# Density of states near the Fermi level and work function for a set of films that contain selenium

For 11 films that contain selenium, we collect here the density of states near the Fermi level and work function as obtained from PBE calculations carried out in CP2K 2026.2. The structures used here had previously been relaxed with PBEsol.

```
crystal         crystal structure    film  DOS within 0.2 eV of the Fermi level (states/eV per atom)  work function (eV)
CuSe2(100)                   Pnnm  10.0 Å                                                       0.56                 4.9
PtTeSe(10-10)               P-3m1  13.6 Å                                                       0.35                 4.9
Zr2SeC(11-20)                R-3m   5.2 Å                                                       0.43                 3.7
LuSe(110)               rock salt   7.8 Å                                                       0.51                 3.1
Pt2TeSe2S(010)                 Cm   7.6 Å                                                       0.56                 5.0
TaInSe2(11-20)              P-6m2   8.5 Å                                                       0.53                 4.3
YSe(001)                rock salt   8.5 Å                                                       0.38                 2.7
Ta4GaSe8(001)               F-43m  15.5 Å                                                       0.37                 4.6
Pd2TeSe3(100)                P2_1   6.3 Å                                                       0.26                 4.8
Ti2GaSeS2(100)                 C2   7.1 Å                                                       0.65                 3.8
PdSe(11-20)             NiAs type   7.6 Å                                                       0.57                 5.0
```

There is no evident connection here between the density of states near the Fermi level and the work function. Averaged over the 3 crystals that contain tellurium, the density of states near the Fermi level is 0.39 states/eV per atom, while the remaining crystals average 0.50 states/eV per atom.